Calculations with HSE06 in VASP 6.6.1 give the maximum atomic spin moment and gap between filled and empty levels of the 8 point defects in crystals that contain oxygen collected in the table. The calculations use structures that had previously been relaxed with r2SCAN.

| crystal | crystal structure | defect | max. spin moment of an atom (μB) | gap between filled and empty levels (eV) |
|---|---|---|---|---|
| MoO2 | fluorite | F-doped, cell of 48 atoms | 1.79 | 0.000 |
| WO3 | P4/nmm | Y-doped, cell of 32 atoms | 1.25 | 0.000 |
| SrTiO3 | I4/mcm | Ru-doped, cell of 40 atoms | 1.51 | 1.292 |
| PbTiO3 | P4mm | 25% In | 0.47 | 1.023 |
| GeNi2O4 | spinel | Li-doped, cell of 28 atoms | 1.70 | 0.000 |
| CsIO3 | R3m | P-doped, cell of 45 atoms | 0.37 | 1.689 |
| Ta2O5 | Pmmn | 2.5% As | 0.42 | 1.723 |
| BaTiO3 | Amm2 | Ba vacancy, cell of 29 atoms | 0.61 | 0.000 |

As a rule, though not always, the crystals whose maximum atomic spin moment is larger are those whose gap between filled and empty levels is smaller. The tendency has exceptions. One is Ru-doped SrTiO3, which has a larger maximum atomic spin moment than the Ba vacancy in BaTiO3 (1.51 μB against 0.61 μB) but a gap between filled and empty levels of 1.292 eV, larger than the 0.000 eV of the Ba vacancy in BaTiO3.